VASP 6.6.1 was used to calculate electron affinity, band gap and ionisation energy at the PBEsol+D3(BJ) level for 8 films that contain arsenic, and the table reports the values obtained. Structures used in these calculations had been relaxed with r2SCAN.

```
crystal          crystal structure   film  electron affinity (eV)  band gap (eV)  ionisation energy (eV)
Al4GaAs5(010)                   Cm  8.0 Å                    4.22            1.1                     5.3
CdSnAs2(110)                 I-42d  4.3 Å                    4.23            1.1                     5.3
Al2GaAs3(11-20)               P3m1  6.0 Å                    4.98            0.3                     5.3
BeSnAs2(110)                 I-42d  4.0 Å                    4.38            0.8                     5.2
AlGa4As5(010)                   Cm  8.1 Å                    4.07            1.0                     5.1
AlGa2Sb2As(100)               Imm2  4.3 Å                    4.11            0.8                     4.9
Ga2InSbAs2(100)               Imm2  6.3 Å                    4.60            0.2                     4.8
CaBe2As2(11-20)              P-3m1  7.7 Å                    2.78            1.3                     4.1
```

The largest band gap in the table belongs to CaBe2As2(11-20) (1.3 eV), the smallest to Ga2InSbAs2(100) (0.2 eV). A larger band gap is mostly accompanied by a smaller electron affinity. The tendency does not hold for CdSnAs2(110) compared with AlGa2Sb2As(100). Although the band gap of CdSnAs2(110) is larger (1.1 eV against 0.8 eV), its electron affinity, 4.23 eV, is larger than the 4.11 eV of AlGa2Sb2As(100). Splitting the table into the 5 crystals that contain gallium and the remainder gives mean band gaps of 0.7 eV and 1.1 eV, respectively.